# A comparison of mean nearest-neighbour distance and band gap in sheets that contain sulfur

Listed below are the mean nearest-neighbour distance and band gap of 11 sheets that contain sulfur, as obtained from calculations at the rev-vdW-DF2 level with VASP 6.6.1.

```
crystal                             form  mean nearest-neighbour distance (Å)  band gap (eV)
ZrSn2Se3S3                      2 layers                               2.6125           0.15
FeC2S2N2                        2 layers                               1.4237           0.00
Zr3Te3Se2S                  single layer                               2.7343           0.00
PtSnSe3S                    single layer                               2.5090           0.72
WMoTeS3                     single layer                               2.4567           1.58
PdPt3S8                         2 layers                               2.3950           0.65
VS2                             2 layers                               2.3507           0.00
SnBiSbS4           turned 180°, S over S                               2.7834           0.63
GaInS2      turned 180°, S over a hollow                               2.4503           1.31
TaS2                            4 layers                               2.4744           0.00
Ga2TeS                          4 layers                               2.4868           0.00
```

Within this set, the band gap offers no reliable guide to the mean nearest-neighbour distance.